### Point defects in crystals that contain indium: defect formation energy and maximum gap near the Fermi level

The table lists defect formation energy and maximum gap near the Fermi level for 14 point defects in crystals that contain indium, calculated at the PBEsol level with VASP.

```
crystal      crystal structure                                                                                              defect  defect formation energy (eV)  max. gap near the Fermi level (eV)
AlGa2InO6                   Cm                                                          Ga vacancy (site 2 of 2), cell of 29 atoms                          9.06                                1.99
InN                zinc blende                                                                   In interstitial, cell of 33 atoms                          6.12                                0.23
AlGaIn2O6                   Cm                                                           O vacancy (site 3 of 6), cell of 29 atoms                          5.28                                1.55
AlInCu2O4                 C2/m  O vacancy (next to 2 Al, 1 Cu and 1 In), −0.5% biaxial strain in the (001) plane, cell of 31 atoms                          4.05                                1.53
Ga5InP6                     Cm                                                    In-on-P antisite (site 1 of 4), cell of 36 atoms                          3.12                                0.26
AlInAsP                     Cc                                                                        As vacancy, cell of 31 atoms                          3.05                                0.49
GaIn2As3                 I-4m2                                                                 As-on-Ga antisite, cell of 30 atoms                          1.72                                0.44
AlInP2                     R3m                                                                 In-on-Al antisite, cell of 28 atoms                          0.64                                1.32
InAlSb2                   P3m1                                                                 In-on-Al antisite, cell of 36 atoms                          0.06                                0.42
In2SiGeO7                   Cm                                                                   Li interstitial, cell of 34 atoms                         -0.68                                2.44
Al4GaIn7N12               P3m1                                                   Ga-on-In antisite (site 1 of 3), cell of 24 atoms                         -1.17                                0.47
InAlN2                     R3m                                                                 Al-on-In antisite, cell of 28 atoms                         -3.25                                1.06
Sc4In3N7                   R3m                                                   Sc-on-In antisite (site 3 of 3), cell of 42 atoms                         -4.23                                0.79
ScInN2                    C2/m                                                                 Sc-on-In antisite, cell of 32 atoms                         -4.52                                1.40
```

Here the defect formation energy does not follow the maximum gap near the Fermi level in any evident way. Energies are given for neutral defects, referenced to the pure elements for exchanged atoms.